This table contains distance to the site's neighbours and change in volume per atom of 7 point defects in crystals that contain nitrogen. The values come from PET-OMat-S calculations run in UPET.

```
crystal,crystal structure,defect,mean distance to neighbours (Å),change in volume (%)
Al2PN,P3m1,"11.1% Sn, −2% biaxial strain in the (0001) plane",2.575,2.3
NbN,I4_1md,10% Ge,2.439,6.5
MoN,P6_3mc,4.17% S,2.328,1.9
ZrNbN2,Pmma,25% O,2.315,0.7
Nb3CN2,Amm2,16.7% V,2.197,-3.4
SiGeSnN4,Imma,"Ga-doped, cell of 28 atoms",2.077,0.8
Si2GeN4,P2_1/m,"O-doped, cell of 28 atoms",1.829,0.2
```

The change in volume per atom ranges from −3.4 % for Nb3CN2 with 16.7% V to 6.5 % for NbN with 10% Ge. A larger distance to the site's neighbours mostly goes with a larger change in volume per atom in this table. Compared with NbN with 10% Ge, Al2PN with 11.1% Sn has a larger distance to the site's neighbours (2.575 Å against 2.439 Å) but a smaller change in volume per atom (2.3 % against 6.5 %), contrary to the tendency.